The volume per atom, density of states near the Fermi level and density in this table come from r2SCAN calculations in GPAW 26.7.0 and cover 9 crystals that contain nitrogen.

\begin{tabular}{lrrrr}
\hline
crystal & structure & volume per atom (Å³) & DOS within 0.2 eV of the Fermi level (states/eV per atom) & density (g/cm³) \\
\hline
Ti2TaN3 & R32 & 10.1 & 0.75 & 8.73 \\
MoN & WC type & 10.1 & 0.54 & 9.06 \\
HfRuN2 & P-3m1 & 11.1 & 0.42 & 11.50 \\
Nb2CN & P4/nmm & 11.0 & 0.40 & 8.02 \\
Hf2N & rutile & 15.4 & 0.38 & 13.31 \\
TiMoN2 & P-3m1 & 9.8 & 0.33 & 7.27 \\
Ta3NbCN3 & Cm & 13.2 & 0.27 & 10.85 \\
Ba2VSbN4 & P4mm & 17.1 & 0.26 & 6.12 \\
Ga3AsPN & P3m1 & 18.2 & 0.07 & 5.01 \\
\hline
\end{tabular}

Where the volume per atom is larger, the density of states near the Fermi level is usually lower. HfRuN2 does not fit the trend. Compared with TiMoN2, its volume per atom is larger (11.1 Å³ against 9.8 Å³), while its density of states near the Fermi level is higher (0.42 states/eV per atom against 0.33 states/eV per atom). Of all entries, Ga3AsPN has the largest volume per atom, at 18.2 Å³, and TiMoN2 has the smallest, at 9.8 Å³.